Mean nearest-neighbour distance, density and band gap for crystals of space group P4/mmm that contain oxygen

The data cover 17 crystals of space group P4/mmm that contain oxygen. Their mean nearest-neighbour distance, density and band gap were computed in Quantum ESPRESSO 7.5 at the LDA level. The mean atomic mass is not a result of the calculations. It follows from the formula.

```
crystal      mean nearest-neighbour distance (Å)  mean atomic mass (u)  density (g/cm³)  band gap (eV)
TaAlPb2O6                                   2.06                 71.83           10.151           1.36
Ba2TaFeO6                                   2.12                 60.74            7.937           0.00
ZnCdO2                                      2.23                 52.45            7.800           0.00
Ba4Sn5PbO15                                 2.20                 63.60            7.782           1.15
Ba2TaSnO6                                   2.17                 67.03            7.729           0.00
ZrAl2PbO6                                   1.97                 44.84            7.533           1.83
Ba2ScTaO6                                   2.15                 59.66            7.347           1.02
Ba4CaSn5O15                                 2.19                 56.92            7.023           1.10
Ba2NbGaO6                                   2.12                 53.33            6.903           0.55
SrFeO2                                      2.05                 43.87            5.973           0.00
Sr2TiMoO6                                   2.09                 41.51            5.862           0.00
SrZrAl2O6                                   1.96                 32.88            5.617           1.76
Sr2NbAlO6                                   2.06                 39.11            5.578           0.51
SrCaO2                                      2.45                 39.92            4.486           3.13
Ca2TiNbO6                                   2.07                 31.69            4.483           0.00
Ca2Ti2O5                                    2.06                 28.43            4.094           0.00
MgO                                         1.96                 20.15            2.199           1.85
```

TaAlPb2O6 has the highest density, with 10.151 g/cm³. MgO has the lowest, with 2.199 g/cm³. Crystals with a higher density mostly have a higher mean atomic mass as well. This is a tendency, and exceptions occur. Against the trend, the mean atomic mass of ZnCdO2 is lower than that of Ba2ScTaO6, at 52.45 u against 59.66 u. This holds although the density of ZnCdO2 is higher, at 7.800 g/cm³ against 7.347 g/cm³. Heavier atoms would raise the density of Ba2ScTaO6. A larger volume per atom lowers it again. The volume per atom is 13.482 Å³ for Ba2ScTaO6 and 11.165 Å³ for ZnCdO2. The volume wins, and Ba2ScTaO6 is the less dense of the two. A mean density of 8.489 g/cm³ holds for the 3 crystals that contain lead. The remaining crystals give a mean of 5.931 g/cm³. Band gaps calculated with LDA are usually smaller than measured ones. Volumes calculated with LDA tend to be slightly smaller than measured ones. The densities come out slightly too high as a result. Not every crystal listed here is known to be synthesizable. Some exist only as calculated structures.